**The Young's modulus, lattice parameter b and volume per atom of crystals of space group Pmmm that contain boron**

This table contains the Young's modulus, lattice parameter b and volume per atom of 9 crystals of space group Pmmm that contain boron. All values were obtained from calculations with MACE-MPA-0 in MACE.

| crystal | Young's modulus (GPa) | b (Å) | volume per atom (Å³) |
|---|---|---|---|
| TiMoB4 | 553 | 3.231 | 8.651 |
| ScTaB4 | 504 | 3.438 | 9.538 |
| ScCrB4 | 488 | 3.241 | 8.648 |
| ScNbB4 | 473 | 3.432 | 9.637 |
| TaMoB4 | 462 | 3.293 | 9.004 |
| ScVB4 | 455 | 3.278 | 8.800 |
| HfMoB4 | 451 | 3.366 | 9.371 |
| NbMoB4 | 419 | 3.265 | 9.099 |
| NbMnB4 | 388 | 3.318 | 8.713 |

As a general tendency, rather than a rule, the crystals with a larger volume per atom are also those with a larger lattice parameter b. Compared with NbMnB4, NbMoB4 has the larger volume per atom (9.099 Å³ against 8.713 Å³) and nevertheless the smaller lattice parameter b (3.265 Å against 3.318 Å), contrary to the tendency. Of the crystals in the table, ScTaB4 has the largest lattice parameter b (3.438 Å) and TiMoB4 the smallest (3.231 Å).